### Screening crystals of space group P-62m by density and formation energy

This screening covered 9 crystals of space group P-62m. Their density and formation energy were computed with LDA in VASP 6.6.1 and are collected in the table. Unlike the other columns, the mean atomic mass comes from the formula alone, not from the calculations.

```
crystal      density (g/cm³)  mean atomic mass (u)  formation energy (eV/atom)
CoP6Te2                 4.89                 55.55                       0.325
Pt5Mo                  20.00                178.56                      -0.192
Mn3Pd3SiGe2             8.87                 73.05                      -0.250
PdWSi                  12.65                106.12                      -0.251
Pt6SiGe2               16.86                149.31                      -0.477
CaCdSb                  5.91                 91.42                      -0.587
PdPtSi                 13.03                109.86                      -0.763
YMgPt                   8.46                102.76                      -0.961
YGaPt                  10.52                117.90                      -1.126
```

Pt5Mo has the highest density in the set, at 20.00 g/cm³, while the lowest density belongs to CoP6Te2, at 4.89 g/cm³. Crystals with a higher mean atomic mass tend to have a higher density as well, though not without exceptions. CaCdSb goes against the trend when set beside Mn3Pd3SiGe2. Its mean atomic mass is higher, 91.42 u against 73.05 u, while its density is lower, 5.91 g/cm³ against 8.87 g/cm³. Although its atoms are heavier, CaCdSb is the less dense of the two because they take up more room, 25.7 Å³ per atom against 13.7 Å³ for Mn3Pd3SiGe2. Among the crystals that contain platinum, 5 in number, the mean density is 13.77 g/cm³, against 8.08 g/cm³ among the others.